# Densities of states near the Fermi level of crystals of four elements

Below are densities of states near the Fermi level of 6 crystals of four elements, calculated with optB88-vdW using CP2K. The crystal structures were relaxed beforehand with rVV10. The column of mean atomic mass is taken from the formulas alone.

| crystal | DOS within 0.2 eV of the Fermi level (states/eV per atom) | mean atomic mass (u) |
|---|---|---|
| GaB2SbN2 (Cm) | 0.31 | 40.2 |
| Si3Ge2Sn2C3 (P3m1) | 0.15 | 50.3 |
| Nb2Si3Sn2C3 (P3m1) | 0.66 | 54.4 |
| GaInAsN (R3m) | 0.24 | 68.4 |
| Pt2Si3Sn2C3 (P3m1) | 0.29 | 74.8 |
| Si3Sn2Pb2C3 (P3m1) | 0.36 | 77.2 |

Across these crystals, knowing the mean atomic mass says little about the density of states near the Fermi level. The density of states near the Fermi level is highest for Nb2Si3Sn2C3 and lowest for Si3Ge2Sn2C3, at 0.66 states/eV per atom and 0.15 states/eV per atom respectively.